**Computed bulk moduli for crystals that contain indium**

The bulk moduli of the 9 crystals that contain indium in the following table are calculated values, obtained with PBEsol as implemented in the unnamed plane-wave code. The mean atomic mass is fixed by the formula of each crystal and is therefore not a calculated quantity.

| crystal | structure | bulk modulus (GPa) | mean atomic mass (u) |
|---|---|---|---|
| InGa3N4 | P3m1 | 170 | 48 |
| InGaN2 | P3m1 | 154 | 53 |
| Ti3InC | Pm-3m | 160 | 54 |
| Sc2InC | P6_3/mmc | 90 | 54 |
| InAs | Fm-3m | 71 | 95 |
| Pd3In | Pm-3m | 173 | 109 |
| In2Te3 | R-3m | 43 | 122 |
| AuIn2 | Fm-3m | 68 | 142 |
| InBi | F-43m | 36 | 162 |

Among the entries, Pd3In has the highest bulk modulus at 173 GPa, while InBi has the lowest, at 36 GPa. In general, a higher mean atomic mass goes along with a lower bulk modulus in this set. The tendency does not hold for every pair. Pd3In has the higher mean atomic mass (109 u against 53 u for InGaN2), yet its bulk modulus of 173 GPa is higher than that of InGaN2, at 154 GPa. Similar mean atomic masses, 53 u for InGaN2 and 54 u for Sc2InC, go here with distinctly different bulk moduli, 154 GPa and 90 GPa.